## A look at band gaps in crystals of space group R-3c

Using GPAW 26.7.0 and revPBE, we calculated the band gaps for 8 crystals of space group R-3c, and the table shows the results. The structures themselves were not relaxed in these calculations. That step had been done earlier with PBE. One property here is not a result of the calculations at all: the mean atomic mass follows from the formula alone.

| crystal | mean atomic mass (u) | band gap (eV) |
|---|---|---|
| ZnCO3 | 25.1 | 3.6 |
| Cs4BaBr6 | 104.4 | 4.5 |
| VBO3 | 21.9 | 0.0 |
| BaMgC2O6 | 28.2 | 4.6 |
| AlF3 | 21.0 | 7.8 |
| RhF3 | 40.0 | 0.8 |
| Ti2O3 | 28.7 | 0.0 |
| RuH3 | 26.0 | 0.0 |

Whatever the band gap, the mean atomic mass seems to go its own way in this table.